Comparing shear modulus, Grüneisen parameter and heat capacity at 300 K across crystals that contain magnesium

The following table covers 6 crystals that contain magnesium. It shows their calculated shear modulus, Grüneisen parameter and heat capacity at 300 K, obtained with PBEsol in VASP 6.6.1.

| crystal | shear modulus (GPa) | Grüneisen parameter at 300 K | isobaric heat capacity at 300 K (J/(K·mol of atoms)) |
|---|---|---|---|
| LiMgSb (half-Heusler) | 27 | 1.163 | 23 |
| MgZnO2 (R-3m) | 86 | 1.754 | 20 |
| Mg2HgS3 (P3m1) | 17 | 0.293 | 22 |
| MgGeN2 (R-3m) | 153 | 1.679 | 19 |
| Mg2TeSe (Cm) | 12 | 0.324 | 23 |
| Mg3As2 (P-3m1) | 26 | 1.549 | 24 |

The largest Grüneisen parameter in this set belongs to MgZnO2, and the smallest Grüneisen parameter belongs to Mg2HgS3. Their values are 1.754 and 0.293. Most crystals with a higher shear modulus also have a larger Grüneisen parameter. This is a tendency, not a strict rule. LiMgSb and Mg3As2 go against this tendency. LiMgSb has the higher shear modulus of the two (27 GPa and 26 GPa), but its Grüneisen parameter of 1.163 is smaller than that of Mg3As2, which is 1.549.